## Calculated maximum zone-centre phonon frequency without LO shift, density of states near the Fermi level, formation energy and band gap of crystals that contain magnesium

For 6 crystals that contain magnesium, the maximum zone-centre phonon frequency without LO shift, density of states near the Fermi level, formation energy and band gap were calculated with GPAW 26.7.0 at the PBEsol level. The results are given in the table.

<table>
<tr><th>crystal</th><th>max. phonon at Γ, no LO shift (cm⁻¹)</th><th>DOS within 0.2 eV of the Fermi level (states/eV per atom)</th><th>formation energy (eV/atom)</th><th>band gap (eV)</th></tr>
<tr><td>MgInGe (half-Heusler)</td><td>180</td><td>0.60</td><td>0.002</td><td>0.0</td></tr>
<tr><td>BaMg4 (I4/mmm)</td><td>230</td><td>0.84</td><td>0.019</td><td>0.0</td></tr>
<tr><td>MgPtSb (half-Heusler)</td><td>241</td><td>0.41</td><td>-0.697</td><td>0.0</td></tr>
<tr><td>LiMgAgSn (F-43m)</td><td>308</td><td>0.19</td><td>-0.298</td><td>0.0</td></tr>
<tr><td>LiMg (CsCl type)</td><td>325</td><td>0.41</td><td>-0.063</td><td>0.0</td></tr>
<tr><td>LiMgPdSn (F-43m)</td><td>355</td><td>0.27</td><td>-0.613</td><td>0.0</td></tr>
</table>

The maximum zone-centre phonon frequency without LO shift ranges from 180 cm⁻¹ for MgInGe to 355 cm⁻¹ for LiMgPdSn. A higher density of states near the Fermi level is, in most cases, accompanied by a lower maximum zone-centre phonon frequency without LO shift. BaMg4 goes against this: its density of states near the Fermi level is higher than that of MgInGe (0.84 states/eV per atom against 0.60 states/eV per atom), yet its maximum zone-centre phonon frequency without LO shift is higher (230 cm⁻¹ against 180 cm⁻¹). For the 3 entries that contain lithium, the maximum zone-centre phonon frequency without LO shift averages 329 cm⁻¹. The remaining entries average 217 cm⁻¹.

Band gaps calculated with PBEsol are usually smaller than measured ones.